The surface energy and density of states near the Fermi level of films that contain palladium

Calculations with PBEsol in GPAW give the surface energy and density of states near the Fermi level of the 17 films that contain palladium listed below.

```
crystal        crystal structure    film  surface energy (J/m²)  DOS within 0.2 eV of the Fermi level (states/eV per atom)
Pd2Pt(0001)                P-3m1  13.5 Å                    1.8                                                       1.97
Ti2ZnPd(110)              P4/mmm   4.5 Å                    1.8                                                       1.71
NiPd(11-20)                 R-3m   6.6 Å                    2.1                                                       1.60
Fe2PdPt(110)                Pmmm   6.5 Å                    2.0                                                       0.87
PdPt3Mo2(110)               Pmm2   9.0 Å                    2.3                                                       0.71
PdPtSi2(010)              P2_1/m   3.6 Å                    1.4                                                       0.64
GaPd2(001)                  Pnma   3.9 Å                    1.7                                                       0.61
CoPdGe2(100)              Pmn2_1  10.2 Å                    1.6                                                       0.50
Al6Ni5Pd(001)               C2/m  12.3 Å                    1.8                                                       0.47
TiPdSi2(100)              Pmn2_1   9.8 Å                    1.3                                                       0.46
NiPdSi2(001)                P2_1  13.9 Å                    0.8                                                       0.40
LiPd2Ge(110)             Heusler   8.5 Å                    1.0                                                       0.39
PdSi(001)                  P2_13   9.7 Å                    0.8                                                       0.36
LiGaPd2(110)             Heusler  10.5 Å                    1.2                                                       0.35
LaPd3(111)            Cu3Au type   9.6 Å                    1.3                                                       0.34
Ag2Pd(100)                  C2/m  16.9 Å                    1.6                                                       0.33
PdTeSe(11-20)               P3m1   5.8 Å                    0.7                                                       0.30
```

The highest surface energy belongs to PdPt3Mo2(110) (2.3 J/m²), the lowest surface energy to PdTeSe(11-20) (0.7 J/m²). As a rule, though not without exceptions, a higher surface energy goes with a higher density of states near the Fermi level in this table. The tendency does not hold for Ag2Pd(100) and NiPdSi2(001). The surface energy of Ag2Pd(100) is higher (1.6 J/m² against 0.8 J/m²), but its density of states near the Fermi level is lower (0.33 states/eV per atom against 0.40 states/eV per atom). For the surface energy, the mean is 1.1 J/m² over the 4 crystals that contain silicon and 1.6 J/m² over all others.